For 12 crystals that contain strontium I ran PBE calculations in Quantum ESPRESSO 7.5. The table gives the resulting mean nearest-neighbour distance and degree of spin polarisation near the Fermi level.

```
crystal    structure  mean nearest-neighbour distance (Å)  degree of spin polarisation (%)
Sr2NbVO6      P4/mmm                                 2.15                             55.4
SrCo2SeC        I4mm                                 2.26                              3.8
Sr2FeOsO6      Fm-3m                                 2.13                             41.6
Sr2ZrRuO6       C2/m                                 2.12                             99.3
Sr3Ni2O5        Immm                                 2.12                             58.4
Sr2VO4        I4/mmm                                 2.11                             83.2
SrMnSn2       I4/mmm                                 3.00                             15.9
Sr2RuBiO6     P4/mmm                                 2.19                             60.8
Sr2ZrFeO6      Fm-3m                                 2.09                            100.0
SrFeO2        P4/mmm                                 2.13                             70.1
Sr2NbRuO6     P4/mmm                                 2.14                             48.8
SrRu2PbO6     P4/mmm                                 2.15                              4.9
```

Of all entries, Sr2ZrFeO6 has the highest degree of spin polarisation near the Fermi level (100.0 %) and SrCo2SeC the lowest (3.8 %). The mean nearest-neighbour distance and the degree of spin polarisation near the Fermi level tend to move in opposite directions here. Compare Sr2RuBiO6 and Sr2FeOsO6. The mean nearest-neighbour distance of Sr2RuBiO6 is larger (2.19 Å against 2.13 Å), but its degree of spin polarisation near the Fermi level, 60.8 %, is higher than that of Sr2FeOsO6, 41.6 %. Compare Sr2ZrRuO6 and SrRu2PbO6: mean nearest-neighbour distance 2.12 Å and 2.15 Å, nearly equal. Degree of spin polarisation near the Fermi level 99.3 % and 4.9 %, clearly apart.